# Single layers: band gap and net spin moment per atom

The table lists the band gap and net spin moment per atom of 13 single layers, calculated with HSE06 in VASP. Crystal structures were relaxed beforehand with LDA.

\begin{tabular}{lrr}
\hline
crystal & band gap (eV) & net moment per atom (μB) \\
\hline
CrSBr & 2.042 & 1.000 \\
CrClO & 3.428 & 1.000 \\
CrGeTe3 & 0.957 & 0.600 \\
FeBi2Se4 & 0.000 & 0.571 \\
MnSnP2Se4S2 & 1.827 & 0.500 \\
MnSnP2Se6 & 1.637 & 0.500 \\
MnSnP2S6 & 2.213 & 0.500 \\
TaVPtS6 & 0.000 & 0.222 \\
TaVPdS6 & 0.000 & 0.222 \\
TaVSnS6 & 0.000 & 0.220 \\
CeTe3 & 0.000 & 0.205 \\
HfVSeS3 & 0.000 & 0.185 \\
Zr2VSe6 & 0.000 & 0.161 \\
\hline
\end{tabular}

A larger net spin moment per atom is mostly accompanied by a larger band gap. For CrGeTe3 and MnSnP2S6 the trend does not hold: CrGeTe3 has the larger net spin moment per atom (0.600 μB, 0.500 μB for MnSnP2S6), and its band gap of 0.957 eV is smaller than the 2.213 eV of MnSnP2S6.

A further deviation occurs for FeBi2Se4 and MnSnP2Se4S2. With net spin moment per atom values of 0.571 μB and 0.500 μB, FeBi2Se4 has the larger net spin moment per atom, yet its band gap (0.000 eV) is smaller than that of MnSnP2Se4S2 (1.827 eV). Averaged over the 3 crystals that contain chromium, the net spin moment per atom is 0.867 μB. The other crystals average 0.329 μB.